# Ionisation energy, band gap and electron affinity, calculated for films that contain phosphorus

The table gives ionisation energy, band gap and electron affinity for 13 films that contain phosphorus, calculated with PBE in CP2K 2026.2. The structures used here had been relaxed with PBEsol.

| crystal | crystal structure | film | ionisation energy (eV) | band gap (eV) | electron affinity (eV) |
|---|---|---|---|---|---|
| AlPO4(100) | I-4 | 5.1 Å | 8.384 | 5.752 | 2.632 |
| Ga5As3P2(11-20) | R3m | 3.9 Å | 5.237 | 1.680 | 3.557 |
| In2SbP(11-20) | R3m | 4.4 Å | 5.067 | 1.484 | 3.583 |
| InP(110) | zinc blende | 4.2 Å | 5.532 | 1.796 | 3.736 |
| Ga2AsP(11-20) | P3m1 | 3.9 Å | 5.686 | 1.885 | 3.801 |
| Hf4P4C(100) | I4/mmm | 4.5 Å | 4.452 | 0.570 | 3.882 |
| In3SbAsP(010) | Imm2 | 8.7 Å | 4.702 | 0.708 | 3.994 |
| BP(10-10) | wurtzite | 8.3 Å | 5.116 | 0.707 | 4.409 |
| GaAlP2(11-20) | R3m | 11.6 Å | 5.641 | 1.184 | 4.456 |
| AlBP2(11-20) | R3m | 7.0 Å | 5.396 | 0.824 | 4.572 |
| Al5P3N2(110) | – | 10 Å, N at the surface | 4.793 | 0.217 | 4.576 |
| Al2AsP(11-20) | P3m1 | 5.9 Å | 5.683 | 1.082 | 4.601 |
| AlInP2(11-20) | R3m | 6.0 Å | 5.589 | 0.591 | 4.998 |

AlPO4(100) has the largest band gap in the table, 5.752 eV. The smallest belongs to Al5P3N2(110), with 0.217 eV. Where the electron affinity is larger, the band gap is mostly smaller. An exception is Al2AsP(11-20). Its electron affinity, 4.601 eV, is larger than that of Hf4P4C(100), 3.882 eV, but its band gap, 1.082 eV, is larger than the 0.570 eV of Hf4P4C(100).